**Crystals of three elements: calculated Poisson's ratio, Young's modulus and transverse speed of sound**

The table lists the Poisson's ratio, Young's modulus and transverse speed of sound of 12 crystals of three elements, as calculated with MACE-MPA-0 in MACE.

\begin{tabular}{lrrr}
\hline
crystal & Poisson's ratio & Young's modulus (GPa) & transverse speed of sound (km/s) \\
\hline
SrCd2Bi2 (P-3m1) & 0.3901 & 20.0 & 0.992 \\
SnPb3Se4 (Cmmm) & 0.2936 & 55.0 & 1.694 \\
LaInAu (P-62m) & 0.3115 & 73.6 & 1.711 \\
Pd3PtSe8 (R-3) & 0.3435 & 67.8 & 1.796 \\
Co3AgW2 (R-3m) & 0.3228 & 249.7 & 2.639 \\
Al3SbAs2 (P3m1) & 0.3097 & 76.7 & 2.752 \\
GaAlAs2 (P3m1) & 0.3091 & 86.2 & 2.756 \\
PdIrSi2 (Pmn2\_1) & 0.3104 & 201.3 & 2.765 \\
AlNiCu (Imma) & 0.3338 & 138.5 & 2.827 \\
Co4NiCu (Cm) & 0.2954 & 221.8 & 3.097 \\
ZrHfB2 (P4/mmm) & 0.2798 & 207.2 & 3.124 \\
HfNbN2 (Pmmn) & 0.2724 & 423.4 & 3.878 \\
\hline
\end{tabular}

Of all entries, HfNbN2 has the highest Young's modulus, at 423.4 GPa, while SrCd2Bi2 has the lowest, at 20.0 GPa. A tendency is seen for the Young's modulus to rise with the transverse speed of sound: a higher transverse speed of sound mostly goes with a higher Young's modulus. Against the trend, a higher transverse speed of sound is found for AlNiCu than for Co3AgW2 (2.827 km/s and 2.639 km/s), whereas the Young's modulus of AlNiCu is lower: 138.5 GPa, compared with 249.7 GPa.